Minimum direct gap and mean nearest-neighbour distance in crystals that contain silicon

This table covers 12 crystals that contain silicon. It gives their minimum direct gap and mean nearest-neighbour distance, calculated with r2SCAN+rVV10. The program was VASP. The mean atomic mass is taken directly from the formula.

| crystal | structure | minimum direct gap (eV) | mean atomic mass (u) | mean nearest-neighbour distance (Å) |
|---|---|---|---|---|
| SiC2N4 | Pn-3m | 4.8 | 15.45 | 1.27 |
| Si2GeO6 | C2 | 5.6 | 24.98 | 1.63 |
| HfSiGeO6 | P2 | 5.0 | 41.69 | 1.69 |
| Si3N4 | I-43d | 4.9 | 20.04 | 1.74 |
| VCoSi | half-Heusler | 1.4 | 45.99 | 2.33 |
| SiPbP2 | P3m1 | 1.2 | 74.31 | 2.35 |
| Si7Sn | I-42m | 0.8 | 39.41 | 2.38 |
| SiGe | P-3m1 | 0.4 | 50.36 | 2.39 |
| CuAgHgSiSe4 | I-4 | 0.2 | 89.50 | 2.40 |
| Si3Sn | P-4m2 | 0.6 | 50.74 | 2.43 |
| CrSi2 | P6_422 | 0.8 | 36.06 | 2.45 |
| SiTe | Cmc2_1 | 0.7 | 77.84 | 2.45 |

The minimum direct gap ranges from 0.2 eV for CuAgHgSiSe4 to 5.6 eV for Si2GeO6. As a rule, the mean nearest-neighbour distance is smaller where the minimum direct gap is larger. The rule is not strict. Compare CrSi2 and SiGe. The minimum direct gap of CrSi2 is larger: 0.8 eV against 0.4 eV. But its mean nearest-neighbour distance is larger: 2.45 Å against 2.39 Å. The tendency also fails for SiTe compared with CuAgHgSiSe4. SiTe has the larger minimum direct gap (0.7 eV against 0.2 eV). Its mean nearest-neighbour distance is nevertheless larger (2.45 Å against 2.40 Å). The mean minimum direct gap is 3.7 eV for the 3 crystals that contain germanium, and 1.7 eV for the rest.